A table of point defects in crystals that contain nitrogen with their maximum atomic spin moment and maximum shift of a host atom

Here are 12 point defects in crystals that contain nitrogen. For each one the table gives the maximum atomic spin moment and maximum shift of a host atom. These are calculated values, from PBEsol runs in Quantum ESPRESSO 7.5.

| crystal | crystal structure | defect | max. spin moment of an atom (μB) | max. shift of a host atom (Å) |
|---|---|---|---|---|
| Al2BN3 | – | B vacancy, sheet, cell of 23 atoms | 0.62 | 0.678 |
| Si2GeN4 | P2_1/m | Ge vacancy, cell of 27 atoms | 0.61 | 0.137 |
| GaInN2 | P3m1 | In vacancy, cell of 35 atoms | 0.51 | 0.197 |
| Sc2Al3GaN6 | Cm | Sc vacancy (site 1 of 2), cell of 35 atoms | 0.49 | 0.208 |
| Al2Ga3N5 | Cm | Ga vacancy (site 1 of 3), cell of 29 atoms | 0.45 | 0.194 |
| Al2GaInN4 | P-42m | Ga vacancy, cell of 31 atoms | 0.42 | 0.284 |
| Li3N | P6/mmm | Li vacancy (6-fold site), cell of 31 atoms | 0.29 | 0.537 |
| GaN | wurtzite | N interstitial, cell of 37 atoms | 0.27 | 0.762 |
| Ge3N4 | I-43d | N interstitial, cell of 29 atoms | 0.20 | 0.478 |
| Si3N4 | P6_3/m | N interstitial, cell of 29 atoms | 0.20 | 0.529 |
| BN | wurtzite | N vacancy, +1.5% biaxial strain in the (0001) plane, cell of 35 atoms | 0.07 | 0.065 |
| NaLi3H8N4 | I-4 | Li vacancy (4-fold site), cell of 31 atoms | 0.04 | 0.438 |

These crystals show no clear relation between maximum atomic spin moment and maximum shift of a host atom. Compare the B vacancy in Al2BN3 and the Ge vacancy in Si2GeN4. The maximum atomic spin moment is nearly equal, 0.62 μB against 0.61 μB, but the maximum shift of a host atom is not: 0.678 Å for the B vacancy in Al2BN3, 0.137 Å for the Ge vacancy in Si2GeN4.